### Calculated elastic constant C44 and elastic constant C11 for crystals that contain aluminium

This entry collects elastic constant C44 and elastic constant C11 of 8 crystals that contain aluminium, each obtained with PBE in GPAW.

| crystal | C44 (GPa) | C11 (GPa) |
|---|---|---|
| YAlO3 (cubic perovskite) | 144.1 | 379.71 |
| TaAlRu2 (Heusler) | 128.8 | 425.60 |
| MnAl (P4/mmm) | 122.3 | 289.77 |
| AlNi (CsCl type) | 117.8 | 205.15 |
| ScAlO3 (R-3) | 100.9 | 353.15 |
| HfAl (P4/mmm) | 96.0 | 185.73 |
| ScAl (CsCl type) | 88.8 | 92.44 |
| Ti3AlGe (Pm-3m) | 13.6 | 254.44 |

- YAlO3 has the highest elastic constant C44 in the table (144.1 GPa), and Ti3AlGe has the lowest elastic constant C44 (13.6 GPa).
- A higher elastic constant C11 generally goes with a higher elastic constant C44 across these crystals.
- The tendency does not hold for Ti3AlGe and HfAl. With a higher elastic constant C11 (254.44 GPa against 185.73 GPa), Ti3AlGe still has a lower elastic constant C44 (13.6 GPa against 96.0 GPa).